The maximum shift of a host atom and density of states near the Fermi level given below for 9 point defects in crystals that contain niobium were obtained from GFN1-xTB calculations performed with tblite.

| crystal | crystal structure | defect | max. shift of a host atom (Å) | DOS within 0.4 eV of the Fermi level (states/eV per atom) |
|---|---|---|---|---|
| NbWS4 | – | W-on-Nb antisite, sheet, cell of 36 atoms | 0.06 | 0.5 |
| NbW3S8 | Pmm2 | S vacancy (site 1 of 4), cell of 23 atoms | 0.08 | 0.3 |
| NbW2MoS8 | P3m1 | S vacancy (site 8 of 8), cell of 35 atoms | 0.14 | 0.3 |
| Nb5Se4 | I4/m | Nb vacancy (12-fold site), cell of 26 atoms | 0.22 | 1.4 |
| NbW2Se3S3 | – | Se vacancy (next to 3 W), sheet, cell of 26 atoms | 0.22 | 0.4 |
| NbS2 | – | Nb-on-S antisite, sheet, cell of 36 atoms | 0.23 | 1.0 |
| NbWSe2S2 | – | Se vacancy (next to 2 Nb and 1 W), sheet, cell of 35 atoms | 0.27 | 0.5 |
| NbWMo2S8 | Cm | S vacancy (site 6 of 8), cell of 23 atoms | 0.29 | 0.3 |
| NbMoS4 | R3m | S interstitial, cell of 25 atoms | 1.06 | 0.3 |

We find no consistent trend linking the density of states near the Fermi level to the maximum shift of a host atom among the entries listed. The values of maximum shift of a host atom span the interval between 0.06 Å, for the W-on-Nb antisite in NbWS4, and 1.06 Å, for the S interstitial in NbMoS4.